For this sheet I ran PBE calculations in SIESTA on 17 crystals of four elements. The table gives the resulting densities of states near the Fermi level. Before these calculations, I relaxed the crystal structures with r2SCAN. I did not calculate the mean atomic mass. It is fixed by the chemical formula alone.

```
crystal,structure,DOS within 0.2 eV of the Fermi level (states/eV per atom),mean atomic mass (u)
AlSn2BiO6,Fm-3m,0.044,56.94
Al4TeSeS2,Fmm2,0.085,47.33
HfIn2CdO6,P-6m2,0.104,61.65
TaPb2BiO6,P4/mmm,0.161,90.03
PdPt2IrSi4,Pm,0.242,100.14
Si3Ge2PbC2,Cmm2,0.265,57.59
TaNb2CN2,Imm2,0.286,67.80
SrNb2PbO6,I-42m,0.334,57.66
TaNb2VC2,Cm,0.377,73.62
MgGe2SnSb4,Cm,0.406,96.91
Ti4Al2CN,P-3m1,0.460,33.93
RuWCN,P3m1,0.488,77.73
NbWCO,Pmma,0.516,76.19
TaNb3C2N2,Pm,0.519,63.96
RuMoCN,P3m1,0.553,55.76
SrAl2PbO6,P4/mmm,0.562,44.48
Ta4PtSnC4,P3m1,0.589,108.56
```

In this table Ta4PtSnC4 has the highest density of states near the Fermi level, 0.589 states/eV per atom, and AlSn2BiO6 the lowest, 0.044 states/eV per atom. The density of states near the Fermi level and the mean atomic mass do not appear to be related in any clear way here. The 9 crystals that contain carbon have a mean density of states near the Fermi level of 0.450 states/eV per atom. For the others the mean is 0.242 states/eV per atom.